Density of states near the Fermi level and work function of films that contain molybdenum

Here we look at 9 films that contain molybdenum. For each one, the table gives the density of states near the Fermi level and work function, calculated with PW91 using VASP 6.6.1. The crystal structures used here were relaxed beforehand with a different method, PBEsol.

| crystal | crystal structure | film | DOS within 0.2 eV of the Fermi level (states/eV per atom) | work function (eV) |
|---|---|---|---|---|
| Ta2MoB6(11-20) | – | 9 Å, Mo at the surface | 0.5 | 5.297 |
| Ta3Mo3P2N4(10-10) | – | 7 Å, P at the surface | 0.6 | 5.013 |
| Ta3Mo3As2N4(10-10) | – | 7 Å, As at the surface | 0.6 | 4.868 |
| MoP(10-10) | NiAs type | 5.5 Å | 0.7 | 4.792 |
| MoC(10-10) | NiAs type | 7.5 Å | 0.4 | 4.592 |
| TaMoN2(10-10) | – | 7 Å, N at the surface | 0.4 | 4.407 |
| W2Mo(10-10) | CdI2 type | 15.4 Å | 0.6 | 4.357 |
| WMoSi3Ge(010) | Amm2 | 9.1 Å | 0.5 | 4.320 |
| W3Mo2(001) | C2/m | 14.9 Å | 0.7 | 3.876 |

The work function spans a range from 3.876 eV for W3Mo2(001) up to 5.297 eV for Ta2MoB6(11-20). These are the smallest and largest values in the table. The density of states near the Fermi level and the work function show no clear connection in these results. We can split the table into two groups. The 3 crystals that contain tungsten have an average work function of 4.184 eV, and the other crystals average 4.828 eV.